The minimum optical phonon frequency, mean nearest-neighbour distance and maximum zone-centre phonon frequency without LO shift were calculated for 8 crystals of space group R3m. The method is PBEsol. The program is VASP.

| crystal | min. optical phonon at Γ (cm⁻¹) | mean nearest-neighbour distance (Å) | max. phonon at Γ, no LO shift (cm⁻¹) |
|---|---|---|---|
| B2SbP | 146 | 2.027 | 766.87 |
| Al2GaInN4 | 84 | 1.925 | 766.21 |
| Bi3Sb | 49 | 3.041 | 129.27 |
| NaAgBrF | 44 | 2.524 | 191.21 |
| Al2In3P5 | 40 | 2.443 | 438.82 |
| MgZn3CdS5 | 35 | 2.351 | 389.99 |
| GaSbAs2 | 21 | 2.524 | 267.84 |
| HfTiPb2O6 | -67 | 2.061 | 808.96 |

The mean nearest-neighbour distance ranges from 1.925 Å for Al2GaInN4 to 3.041 Å for Bi3Sb. Crystals with a larger mean nearest-neighbour distance mostly have a lower maximum zone-centre phonon frequency without LO shift. Compare HfTiPb2O6 and Al2GaInN4. HfTiPb2O6 has a larger mean nearest-neighbour distance, 2.061 Å against 1.925 Å. Yet its maximum zone-centre phonon frequency without LO shift is higher, 808.96 cm⁻¹ against 766.21 cm⁻¹.

Negative entries in the phonon table are imaginary frequencies. Where one appears, the structure is not stable in this form.